### Calculated maximum gap near the Fermi level and maximum atomic spin moment of point defects in crystals that contain aluminium

This section records the maximum gap near the Fermi level and maximum atomic spin moment calculated for 9 point defects in crystals that contain aluminium. All values came from LDA calculations carried out in SIESTA. The crystal structures had been relaxed with r2SCAN before these calculations were made.

```
crystal     crystal structure                                     defect  max. gap near the Fermi level (eV)  max. spin moment of an atom (μB)
Sc3Al4GaN8                 Cm  N vacancy (site 4 of 8), cell of 31 atoms                                0.86                               0.2
ScAl2InN4                P3m1               In vacancy, cell of 31 atoms                                1.12                               0.6
ScAl2Ga3N6                 Cm                                    8.33% C                                2.00                               0.6
AlGaB4N6                   Pm  N vacancy (site 3 of 6), cell of 23 atoms                                2.37                               0.4
AlBN2                    P3m1  N vacancy (next to 1 B), cell of 35 atoms                                2.82                               0.4
AlGaO3                    R32                                     25% Zn                                3.47                               0.1
Al2SiO5                  Pnma                  N-doped, cell of 32 atoms                                3.80                               0.8
Al2O3                    C2/m                 Cd-doped, cell of 40 atoms                                4.12                               0.2
AlBO3                    R-3c                 Si-doped, cell of 40 atoms                                4.28                               0.4
```

Knowing the maximum gap near the Fermi level of a crystal in this table gave little indication of its maximum atomic spin moment.